Here are 10 films with (100) faces together with their ionisation energy and band gap. These values are calculated, not measured: the method is PBE+D3, and the program is VASP. Before these calculations, the crystal structures had been relaxed with PBEsol.

```
crystal         crystal structure    film  ionisation energy (eV)  band gap (eV)
CdSO4(100)                 Pmn2_1   6.5 Å                     7.6          3.094
Ga2O3(100)                   C2/m  17.9 Å                     7.0          2.244
Al2O3(100)                   C2/m   5.7 Å                     7.0          4.247
K2Na3Cl5(100)              I4/mmm   8.4 Å                     6.0          4.322
Zn2NCl(100)                Pna2_1   9.1 Å                     5.7          1.869
Al3As2P(100)                I-4m2   9.9 Å                     5.4          0.779
MgGeN2(100)                Pna2_1   5.5 Å                     4.9          1.546
Si2GeC(100)                Pmn2_1   9.9 Å                     4.9          0.370
AlGaInSb3(100)               Imm2   4.4 Å                     4.8          0.922
Ba2CdAs2(100)              Cmc2_1   9.1 Å                     3.4          0.548
```

The highest ionisation energy in the table belongs to CdSO4(100) (7.6 eV). The lowest belongs to Ba2CdAs2(100) (3.4 eV). Comparing the columns, crystals with a higher ionisation energy mostly have a larger band gap as well. Compare CdSO4(100) and K2Na3Cl5(100). CdSO4(100) has the higher ionisation energy, 7.6 eV against 6.0 eV. But its band gap, 3.094 eV, is smaller than the 4.322 eV of K2Na3Cl5(100). Among the crystals, 3 contain oxygen. Their ionisation energy averages 7.2 eV, and that of the other crystals averages 5.0 eV.